## Ionisation energy and electron affinity of films that contain magnesium

The table lists the ionisation energy and electron affinity of 11 films that contain magnesium. All values were calculated with PBEsol in SIESTA 5.4.2.

| crystal | crystal structure | film | ionisation energy (eV) | electron affinity (eV) |
|---|---|---|---|---|
| Mg4InSb(11-20) | R-3m | 4.8 Å | 3.3 | 2.8 |
| MgScGa(110) | – | 9 Å, Sc at the surface | 3.6 | 3.4 |
| Mg2ZnO3(10-10) | P-3m1 | 10.4 Å | 3.8 | 3.7 |
| KMg3Tl2Bi3(100) | – | 7 Å, Tl at the surface | 4.2 | 4.1 |
| MgGeN2(100) | Pna2_1 | 13.7 Å | 4.7 | 3.3 |
| Mg2SiO4(010) | Pbam | 4.4 Å | 5.0 | 2.1 |
| MgSiN2(110) | I-42d | 14.7 Å | 5.2 | 2.4 |
| Mg5Te2S3(100) | I-4m2 | 8.6 Å | 5.5 | 3.2 |
| MgFeF4(100) | Cmmm | 6.7 Å | 5.6 | 5.4 |
| MgZn2HgS4(11-20) | P3m1 | 3.9 Å | 6.1 | 3.2 |
| Mg2Zn3S5(11-20) | R3m | 5.8 Å | 6.1 | 3.0 |

Of all entries, MgFeF4(100) shows the largest electron affinity (5.4 eV). The smallest electron affinity belongs to Mg2SiO4(010) (2.1 eV). Knowing the ionisation energy of a crystal in this table says little about its electron affinity. Mg5Te2S3(100) and MgFeF4(100) match closely in ionisation energy (5.5 eV, 5.6 eV). Their electron affinity values of 3.2 eV and 5.4 eV do not.